Computed effective hole mass and volume per atom across crystals that contain caesium

This entry collects 17 crystals that contain caesium. For each one, the effective hole mass and volume per atom were calculated with PBE, and the runs were done in VASP.

| crystal | structure | hole mass (mₑ) | volume per atom (Å³) |
|---|---|---|---|
| CsLiNb2O6 | R3m | 1.841 | 14.27 |
| Cs2TiGe3O9 | P6_3/m | 3.621 | 16.31 |
| Cs2Zn3TeN2 | P6/mmm | 0.507 | 31.50 |
| Cs3BiSbCl9 | P3m1 | 1.332 | 36.49 |
| Cs4TaBiCl12 | R-3m | 3.314 | 37.00 |
| Cs4NbBiCl12 | P-3m1 | 3.138 | 37.05 |
| Cs2Au2I3Cl3 | Fmm2 | 0.194 | 39.33 |
| Cs3TlPb4Br12 | Pm | 3.140 | 39.48 |
| CsRbCa2Y2Te6 | C2/m | 0.938 | 41.45 |
| CsSbSe2 | P2/c | 1.839 | 42.24 |
| CsPbI2Cl | P4/mmm | 0.175 | 47.32 |
| Cs4Sb3As3 | Cm | 0.507 | 47.35 |
| CsSnI3 | P4/mbm | 0.092 | 48.98 |
| Cs2SnPbI5Cl | Pmmm | 0.115 | 49.38 |
| Cs4In3TlI8 | P-3m1 | 1.553 | 52.00 |
| Cs2RbPb3I9 | P-3m1 | 0.155 | 52.16 |
| CsPbI3 | cubic perovskite | 0.156 | 52.62 |

At 52.62 Å³, CsPbI3 tops the table in volume per atom, while CsLiNb2O6 sits at the bottom with 14.27 Å³. By and large, the effective hole mass and the volume per atom move in opposite directions here: where the effective hole mass is larger, the volume per atom is usually smaller. The trend does not hold for Cs3TlPb4Br12 compared with Cs2Zn3TeN2. Although Cs3TlPb4Br12 has the larger effective hole mass, 3.140 mₑ against 0.507 mₑ, its volume per atom of 39.48 Å³ is larger than the 31.50 Å³ of Cs2Zn3TeN2. Although the effective hole mass of CsLiNb2O6 (1.841 mₑ) nearly matches that of CsSbSe2 (1.839 mₑ), the volume per atom of CsLiNb2O6 is 14.27 Å³, well away from the 42.24 Å³ of CsSbSe2.